Calculated formation energy, mean nearest-neighbour distance and maximum zone-centre phonon frequency without LO shift for crystals that contain antimony

We have now calculated the formation energy, mean nearest-neighbour distance and maximum zone-centre phonon frequency without LO shift for 13 crystals that contain antimony, using MACE-MPA-0 in MACE 0.3.16, and the results are collected in the table. The mean atomic mass needs no calculation, since the formula fixes it.

| crystal | structure | formation energy (eV/atom) | mean nearest-neighbour distance (Å) | mean atomic mass (u) | max. phonon at Γ, no LO shift (cm⁻¹) |
|---|---|---|---|---|---|
| LaLuBiSb | R3m | −1.026 | 3.145 | 161.2 | 130.62 |
| La2CuAgSb4 | P-4m2 | −0.731 | 3.011 | 117.0 | 144.02 |
| La4BiSbS4 | P4/mmm | −1.529 | 2.990 | 101.5 | 279.76 |
| SnSb7 | R3m | 0.007 | 2.924 | 121.4 | 156.91 |
| TbNiSb | half-Heusler | −0.910 | 2.763 | 113.1 | 167.85 |
| TaSiSb | P4/nmm | −0.282 | 2.691 | 110.3 | 315.98 |
| Mg4PbSb2P2 | P4/mmm | −0.240 | 2.691 | 67.8 | 380.46 |
| SrTiNi2Sb2 | R3m | −0.620 | 2.574 | 82.7 | 238.05 |
| MnCoSb4 | P2/m | −0.105 | 2.566 | 100.2 | 249.27 |
| Ga4SbAsP2 | R3m | −0.298 | 2.435 | 67.2 | 352.60 |
| Ga2Ni3Sb2 | C2/m | −0.234 | 2.433 | 79.9 | 214.22 |
| AlGa7Sb6N2 | R3m | 0.043 | 2.414 | 79.6 | 528.59 |
| B4Sb3P | P-43m | 0.253 | 2.125 | 54.9 | 479.65 |

Where the mean nearest-neighbour distance is larger, the formation energy is usually lower. A case that breaks the pattern is SnSb7 next to Ga4SbAsP2. Its mean nearest-neighbour distance is larger, 2.924 Å compared with 2.435 Å, and still its formation energy is higher, 0.007 eV/atom compared with −0.298 eV/atom.